**Crystals that contain arsenic: band gap, volume per atom and electronic permittivity**

The values in this table are calculated band gap, volume per atom and electronic permittivity for 8 crystals that contain arsenic, obtained with r2SCAN as implemented in the unnamed code. Mean atomic masses come from the formulas, not from the calculations.

```
crystal,structure,mean atomic mass (u),band gap (eV),volume per atom (Å³),electronic relative permittivity
Al3InAs4,P-43m,62,1.873,24.13,8.995
ZnSiAs2,I-42d,61,1.429,21.46,10.979
Ga2AsP,Cm,61,1.603,21.45,10.354
Al4AsP3,R3m,34,1.682,21.11,7.532
Ga4AsP3,R3m,56,1.651,20.85,9.803
Li9SbAs2,Immm,28,1.366,15.37,7.928
Li3As,Fm-3m,24,1.629,14.25,7.458
B4AsP3,R3m,26,1.242,12.16,8.889
```

The highest electronic permittivity in the table belongs to ZnSiAs2, at 10.979, and the lowest to Li3As, at 7.458. Crystals with a higher electronic permittivity mostly have a higher mean atomic mass as well. B4AsP3 departs from this pattern relative to Al4AsP3. Its electronic permittivity is higher, 8.889 against 7.532, while its mean atomic mass is lower, 26 u against 34 u. Al3InAs4 and B4AsP3 have nearly the same electronic permittivity, 8.995 and 8.889, but clearly different mean atomic masses, 62 u and 26 u. The series B4AsP3 8.889, Al4AsP3 7.532, Ga4AsP3 9.803 shows no consistent rise or fall in the electronic permittivity down the group.